# Calculated surface energy, mean nearest-neighbour distance and ionisation energy of films that contain sulfur

Using Quantum ESPRESSO 7.5 with PBEsol, I obtained surface energy, mean nearest-neighbour distance and ionisation energy for 12 films that contain sulfur. These are listed in the table.

| crystal | crystal structure | film | surface energy (J/m²) | mean nearest-neighbour distance (Å) | ionisation energy (eV) |
|---|---|---|---|---|---|
| PbS(001) | rock salt | 11.8 Å | 0.229 | 2.74 | 4.435 |
| Rb2S3(100) | Cmc2_1 | 14.7 Å | 0.232 | 2.55 | 4.510 |
| Pb5Se2S3(11-20) | R-3m | 4.2 Å | 0.268 | 2.73 | 4.825 |
| Rb2S(010) | Pnma | 7.6 Å | 0.273 | 3.11 | 2.840 |
| CdHg2S3(11-20) | P3m1 | 8.3 Å | 0.283 | 2.47 | 5.665 |
| Ge5Te2Se2S(11-20) | R3m | 8.0 Å | 0.300 | 2.60 | 4.696 |
| CaSO4(100) | Cmcm | 3.5 Å | 0.359 | 1.63 | 7.157 |
| CdZnS2(11-20) | P3m1 | 7.9 Å | 0.365 | 2.33 | 6.135 |
| In2CS(11-20) | R3m | 3.8 Å | 0.733 | 2.20 | 5.224 |
| VGaS4(110) | Cmcm | 5.6 Å | 0.788 | 2.14 | 4.686 |
| Ba2MgSO6(110) | Fm-3m | 11.0 Å | 1.039 | 1.94 | 5.022 |
| ZrS2(010) | P2_1/c | 6.3 Å | 1.055 | 2.42 | 4.404 |

Sorting by surface energy shows a tendency: the crystals with a higher surface energy mostly have a smaller mean nearest-neighbour distance. An exception is ZrS2(010): its surface energy (1.055 J/m²) is higher than that of CaSO4(100) (0.359 J/m²), yet its mean nearest-neighbour distance (2.42 Å) is larger than that of CaSO4(100) (1.63 Å).